The following 16 crystals of three elements were calculated with r2SCAN+D3(BJ) in VASP, and the table reports their effective hole mass and minimum direct gap. The geometries were taken from an earlier relaxation performed with PBEsol. The mean atomic mass is not a calculated result but follows directly from the chemical formula.

\begin{tabular}{lrrrr}
\hline
crystal & structure & hole mass (mₑ) & mean atomic mass (u) & minimum direct gap (eV) \\
\hline
AlIn4As5 & R3m & 0.086 & 86 & 0.454 \\
Al5Sb4As & R3m & 0.219 & 70 & 0.801 \\
Zn2AsI & R3m & 0.190 & 83 & 0.809 \\
Ga2In3P5 & R3m & 0.205 & 64 & 1.028 \\
Cd6TeSe5 & R3 & 0.276 & 100 & 1.089 \\
Ga5As4P & R3m & 0.149 & 68 & 1.150 \\
Si5PbC6 & P3m1 & 0.611 & 35 & 1.256 \\
AlGa4As5 & I-4 & 0.152 & 68 & 1.290 \\
CsInSe3 & P2\_1/c & 1.276 & 97 & 1.834 \\
Mg3Te2S & P-3m1 & 0.373 & 60 & 1.889 \\
RbPb2I5 & I4/mcm & 0.953 & 142 & 2.276 \\
Al5As4P & R3m & 0.307 & 47 & 2.558 \\
SrCaO2 & Pnma & 1.387 & 40 & 3.725 \\
ZnN2O6 & Pa-3 & 3.401 & 21 & 3.889 \\
Li2AgCl3 & Immm & 1.332 & 38 & 4.282 \\
Li4SiO4 & Cmcm & 2.671 & 13 & 6.145 \\
\hline
\end{tabular}

The effective hole mass is largest for ZnN2O6 and smallest for AlIn4As5, with values of 3.401 mₑ and 0.086 mₑ respectively. A larger minimum direct gap usually goes with a larger effective hole mass in this table. One departure concerns Ga5As4P and Al5Sb4As. The minimum direct gap is 1.150 eV for Ga5As4P and 0.801 eV for Al5Sb4As, while the effective hole mass is 0.149 mₑ and 0.219 mₑ respectively, so the effective hole mass of Ga5As4P is smaller despite the larger minimum direct gap. Splitting the table by whether the crystals contain oxygen gives mean effective hole masses of 2.486 mₑ for those 3 and 0.471 mₑ for the rest.